We calculate the density and lattice parameter a of 10 crystals of space group Pm that contain platinum with PBE, using the unnamed code, and collect the results in the table below. The formula fixes the mean atomic mass, so this column is not a calculated result.

<table>
<tr><th>crystal</th><th>mean atomic mass (u)</th><th>density (g/cm³)</th><th>a (Å)</th></tr>
<tr><td>Pt6Si5Ge</td><td>115.29</td><td>12.7</td><td>6.0907</td></tr>
<tr><td>CoPt5Si5Ge</td><td>103.95</td><td>11.9</td><td>6.0356</td></tr>
<tr><td>NiPd2Pt5Si8</td><td>91.98</td><td>10.2</td><td>5.9939</td></tr>
<tr><td>Ni2Pt4Si5Ge</td><td>92.56</td><td>10.9</td><td>5.9639</td></tr>
<tr><td>Ti4CoPt3Si8</td><td>66.27</td><td>7.2</td><td>5.7934</td></tr>
<tr><td>NiPd2PtGe4</td><td>94.64</td><td>9.8</td><td>5.6913</td></tr>
<tr><td>NiPt3Si3Ge</td><td>100.10</td><td>11.1</td><td>5.5480</td></tr>
<tr><td>Ni2Pt2Si3Ge</td><td>83.05</td><td>9.7</td><td>5.4338</td></tr>
<tr><td>Ni6Pt2Si7Ge</td><td>63.22</td><td>7.9</td><td>5.3193</td></tr>
<tr><td>Al3Ga3CoNiPt2</td><td>79.79</td><td>8.7</td><td>5.1092</td></tr>
</table>

The lattice parameter a spans from 5.1092 Å for Al3Ga3CoNiPt2 to 6.0907 Å for Pt6Si5Ge. In most cases a larger lattice parameter a comes with a higher density. A comparison of Ti4CoPt3Si8 and Ni2Pt2Si3Ge runs against this tendency. Ti4CoPt3Si8 has the larger lattice parameter a of the two (5.7934 Å against 5.4338 Å), while its density (7.2 g/cm³) is lower than that of Ni2Pt2Si3Ge (9.7 g/cm³). NiPd2Pt5Si8 and NiPt3Si3Ge contradict the tendency too. The lattice parameter a is 5.9939 Å for NiPd2Pt5Si8 and 5.5480 Å for NiPt3Si3Ge, so NiPd2Pt5Si8 has the larger lattice parameter a, yet the density of NiPd2Pt5Si8, at 10.2 g/cm³, is lower than the value of 11.1 g/cm³ for NiPt3Si3Ge.